For 12 mercury-doped crystals, the substitution energy and density of states near the Fermi level were calculated in GPAW at the r2SCAN level and are listed in the table.

```
crystal      crystal structure                      defect  substitution energy (eV)  DOS within 0.4 eV of the Fermi level (states/eV per atom)
Ti2NbAl9                  C2/m  Hg-doped, cell of 24 atoms                       1.5                                                      0.389
TiAl6Mo                 P4/mmm  Hg-doped, cell of 32 atoms                       1.3                                                      0.309
CaCuP                 P6_3/mmc  Hg-doped, cell of 24 atoms                       1.7                                                      0.271
Al4NiCu                   P3m1  Hg-doped, cell of 24 atoms                       1.3                                                      0.351
BaMg2Tl                Heusler  Hg-doped, cell of 32 atoms                      -0.1                                                      0.365
Li2GaIr                  F-43m  Hg-doped, cell of 32 atoms                       1.5                                                      0.273
AgInTe2                   R-3m  Hg-doped, cell of 28 atoms                       0.9                                                      0.447
GaCuS2                    R-3m  Hg-doped, cell of 28 atoms                       1.6                                                      0.353
Ga2Au             antifluorite  Hg-doped, cell of 24 atoms                       0.7                                                      0.294
NbAl10W                   P312  Hg-doped, cell of 48 atoms                       2.0                                                      0.369
Al5Co2                P6_3/mmc  Hg-doped, cell of 28 atoms                       2.5                                                      0.331
Li8AlGa3Rh4              P-43m  Hg-doped, cell of 32 atoms                       1.0                                                      0.315
```

The density of states near the Fermi level and the substitution energy show no clear relation in this table. Similar densities of states near the Fermi level do not imply similar substitution energies: Hg-doped BaMg2Tl and Hg-doped NbAl10W have densities of states near the Fermi level of 0.365 states/eV per atom and 0.369 states/eV per atom but substitution energies of -0.1 eV and 2.0 eV. Across the table the substitution energy ranges from -0.1 eV for Hg-doped BaMg2Tl to 2.5 eV for Hg-doped Al5Co2.

Defect energies are given for neutral defects, with atoms exchanged with the pure elements.